Using MACE with MACE-MPA-0+D3(BJ), we calculated the Poisson's ratio, maximum zone-centre phonon frequency without LO shift and Debye temperature of 10 crystals of space group Pnma. The table summarises these values.

```
crystal  Poisson's ratio  max. phonon at Γ, no LO shift (cm⁻¹)  elastic Debye temperature (K)
MgGeO3              0.25                                 729.6                          753.8
Al2GeO5             0.28                                1026.8                          668.9
Li3NO4              0.26                                 909.7                          646.1
Al2SnO5             0.29                                 952.9                          531.8
Y3NbO7              0.28                                 857.6                          505.4
ScTa3O9             0.18                                 888.9                          437.0
Lu3NbO7             0.28                                 893.6                          418.4
Y2Se2O              0.30                                 470.9                          283.0
Zn2BrN              0.34                                 659.9                          253.6
LaLuSe3             0.30                                 207.0                          224.3
```

There is a general tendency for the Debye temperature to be higher in crystals whose maximum zone-centre phonon frequency without LO shift is higher. Not every pair follows this. Although Al2SnO5 has a higher maximum zone-centre phonon frequency without LO shift than MgGeO3 (952.9 cm⁻¹ against 729.6 cm⁻¹), its Debye temperature is lower (531.8 K against 753.8 K). Likewise, Lu3NbO7 and Y3NbO7 do not follow the tendency. With 893.6 cm⁻¹, the maximum zone-centre phonon frequency without LO shift of Lu3NbO7 is higher than the 857.6 cm⁻¹ of Y3NbO7, but its Debye temperature of 418.4 K is lower than the 505.4 K found for Y3NbO7. Al2GeO5 has the highest maximum zone-centre phonon frequency without LO shift of the table, 1026.8 cm⁻¹. At the other end is LaLuSe3, with 207.0 cm⁻¹.